Calculations with r2SCAN+D3(BJ) in GPAW provided the change in volume per atom and maximum gap near the Fermi level of 7 point defects in crystals that contain zinc, which are summarized in the table below.

```json
[
  {"crystal": "ZnSn7O8", "crystal structure": "Pmm2", "defect": "12.5% N", "change in volume (%)": -2.88, "max. gap near the Fermi level (eV)": 0.215},
  {"crystal": "Zn3CdSe2S2", "crystal structure": "P3m1", "defect": "16.7% Al", "change in volume (%)": 1.34, "max. gap near the Fermi level (eV)": 0.938},
  {"crystal": "Zn2Cd2TeSe3", "crystal structure": "P3m1", "defect": "25% Al", "change in volume (%)": -1.12, "max. gap near the Fermi level (eV)": 0.356},
  {"crystal": "ZnCd2Cl6", "crystal structure": "P-3m1", "defect": "25% Ga", "change in volume (%)": -0.75, "max. gap near the Fermi level (eV)": 2.214},
  {"crystal": "TiZnAs2S8", "crystal structure": "C2", "defect": "12.5% P", "change in volume (%)": 1.17, "max. gap near the Fermi level (eV)": 0.239},
  {"crystal": "ZnCdTe2", "crystal structure": "P3m1", "defect": "25% As", "change in volume (%)": -6.69, "max. gap near the Fermi level (eV)": 0.988},
  {"crystal": "Zn5TeSe4", "crystal structure": "R3m", "defect": "Bi-doped, cell of 30 atoms", "change in volume (%)": 3.30, "max. gap near the Fermi level (eV)": 0.408}
]
```

In this table, the change in volume per atom and the maximum gap near the Fermi level show no clear relation to each other. The largest change in volume per atom in the table belongs to Bi-doped Zn5TeSe4, at 3.30 %, and the smallest to ZnCdTe2 with 25% As, at -6.69 %.